## Results for crystals that contain antimony: volume per atom and elastic constant C12

The table below contains 19 crystals that contain antimony, together with their volume per atom and elastic constant C12 as calculated in UPET 0.3.1 with PET-OMAD-S.

```
crystal         structure  volume per atom (Å³)  C12 (GPa)
Al2GaSbN4           P-42m                  12.6        136
CuPdSb2             P-3m1                  19.5         82
CdGeSbP               R3m                  26.6         71
NaSbN2               R-3m                  12.6         70
In3Au2Sb              R3m                  23.9         69
AuGe2SbTe5           P3m1                  26.5         65
Hg3Sb               Fm-3m                  24.0         52
Ga4SbP3             P-43m                  22.0         51
SiSb2                Pa-3                  24.3         51
Li2CuSb          P6_3/mmc                  17.7         44
Ga5SbN4             I-4m2                  14.3         41
Al3GaSb4            P-43m                  29.0         34
Al2InSb2As           P3m1                  28.7         33
AlGaIn2Sb4           P3m1                  31.6         32
Al4InSb5              R3m                  30.1         31
Ga4In4Bi4Sb3As        R3m                  32.4         28
In3SbAs2            I-4m2                  30.3         23
GaIn2Sb3            I-4m2                  32.5         21
Ga3Sb2As            I-4m2                  26.5         21
```

Although the volume per atom of CdGeSbP (26.6 Å³) is close to that of Ga3Sb2As (26.5 Å³), their elastic constant C12 differs clearly: 71 GPa against 21 GPa. On the whole, a larger volume per atom goes together with a lower elastic constant C12 in this table. An exception is found in CdGeSbP and Ga5SbN4: although the volume per atom of CdGeSbP is larger (26.6 Å³ against 14.3 Å³), its elastic constant C12 is higher than that of Ga5SbN4 (71 GPa against 41 GPa). Similarly, AlGaIn2Sb4 and Ga3Sb2As do not conform. The volume per atom of AlGaIn2Sb4, 31.6 Å³, is larger than the 26.5 Å³ of Ga3Sb2As. Even so, the elastic constant C12 of AlGaIn2Sb4 (32 GPa) is higher than that of Ga3Sb2As (21 GPa). For the 3 crystals that contain nitrogen, the volume per atom averages 13.2 Å³. The other crystals average 26.6 Å³.